Computed band gaps for crystals that contain gallium

Using SIESTA at the LDA level, I obtained the band gaps of 15 crystals that contain gallium, as listed below. I did not relax the structures again, as this had been done beforehand with PBE. I did not calculate the mean atomic mass. It is fixed by the chemical formula alone.

\begin{tabular}{lrr}
\hline
crystal & mean atomic mass (u) & band gap (eV) \\
\hline
GaIn2As3 (I-4m2) & 87.4 & 0.0 \\
GaInSbAs (R3m) & 95.3 & 0.0 \\
Mn2GaAu (P4/mmm) & 94.1 & 0.0 \\
GaPb (I-4m2) & 138.5 & 0.0 \\
GaSn (NiAs type) & 94.2 & 0.0 \\
Ga3Co (P4\_2/mnm) & 67.0 & 0.0 \\
AlGa6N7 (C2/m) & 38.8 & 0.5 \\
Al2Ga3As4P (R3m) & 59.4 & 0.8 \\
AlGa5P6 (Pm) & 46.8 & 1.5 \\
Ga3InO6 (R3) & 42.0 & 1.7 \\
Sc2GaN3 (P3m1) & 33.6 & 2.0 \\
ZnGa2O4 (spinel) & 38.4 & 2.3 \\
AlGa2N3 (Cmc2\_1) & 34.7 & 2.6 \\
AlGa3O6 (R-3) & 33.2 & 2.9 \\
GaAl3N4 (P3m1) & 25.8 & 3.4 \\
\hline
\end{tabular}

For AlGa6N7 the mean atomic mass is 38.8 u, for ZnGa2O4 it is 38.4 u, nearly the same value. The band gap, in contrast, is 0.5 eV for AlGa6N7 and 2.3 eV for ZnGa2O4. In most cases, the crystal with the higher mean atomic mass has the smaller band gap. Not every pair follows this. For AlGa5P6 the mean atomic mass is 46.8 u and for AlGa6N7 it is 38.8 u, so AlGa5P6 has the higher mean atomic mass, yet the band gap of AlGa5P6, 1.5 eV, is larger than that of AlGa6N7, 0.5 eV. The 3 crystals that contain oxygen have a mean band gap of 2.3 eV. For the others the mean is 0.9 eV.